# Crystals of three elements: formation energy and Poisson's ratio

I calculated the formation energy and Poisson's ratio of 12 crystals of three elements with MACE-MPA-0, running MACE 0.3.16, and set out the values in the table below.

```
crystal	structure	formation energy (eV/atom)	Poisson's ratio
BaHfSe2	R3m	-1.0065	0.462
ThInIr	P-62m	-0.7605	0.357
MnAl2B6	R-3m	-0.1064	0.334
CoMoSi	P-62m	-0.4621	0.318
Si2Ge3Sn	I-4m2	0.0699	0.308
TiVGe	P-62m	-0.3791	0.307
WSiGe	P3_212	-0.0738	0.275
Ru4Si3Sn	R3	-0.4499	0.263
Fe3NiB2	Fmm2	-0.2630	0.260
Ga3AlN4	R-3m	-0.3242	0.258
ScInN2	Cm	-0.8247	0.246
Ge3SnTe4	C2/m	-0.1479	0.245
```

For these crystals, Poisson's ratio and formation energy seem to vary independently of one another. The Poisson's ratio hardly distinguishes Si2Ge3Sn from TiVGe, being 0.308 and 0.307 respectively. Their formation energy does: 0.0699 eV/atom for Si2Ge3Sn, -0.3791 eV/atom for TiVGe.